Calculated density, band gap and volume per atom for crystals of space group P3_121

This table covers 13 crystals of space group P3_121. The columns give density, band gap and volume per atom, calculated with PBEsol using VASP 6.6.1. The mean atomic mass is not a result of the calculations. It follows from the formula.

```
crystal,density (g/cm³),band gap (eV),volume per atom (Å³),mean atomic mass (u)
CdSe,6.49,0.222,24.466,95.7
Se,5.46,0.359,24.026,79.0
InNO4,5.38,1.661,9.917,32.1
GeSe2,4.88,0.927,26.126,76.9
InAsO4,4.66,2.374,15.064,42.3
GeO2,4.25,3.367,13.624,34.9
B2Se3,4.09,1.498,20.987,51.7
FePO4,2.94,1.154,14.190,25.1
B2O3,2.54,6.337,9.115,13.9
BeF2,2.31,8.375,11.252,15.7
S,2.14,1.963,24.916,32.1
MgF2,1.58,6.517,21.789,20.8
BeH2,0.84,5.016,7.247,3.7
```

Crystals with a higher mean atomic mass mostly have a larger volume per atom as well. One exception involves GeO2 and MgF2. Of the two, GeO2 has the higher mean atomic mass, 34.9 u to 20.8 u. Its volume per atom, at 13.624 Å³, is smaller than the 21.789 Å³ of MgF2. A further exception is B2Se3 compared with S. The mean atomic mass of B2Se3 is higher: 51.7 u versus 32.1 u. Its volume per atom is still smaller: 20.987 Å³ versus 24.916 Å³. For the 4 crystals that contain selenium, the mean volume per atom is 23.901 Å³. For the rest it is 14.124 Å³. Band gaps calculated with PBEsol are usually smaller than measured ones.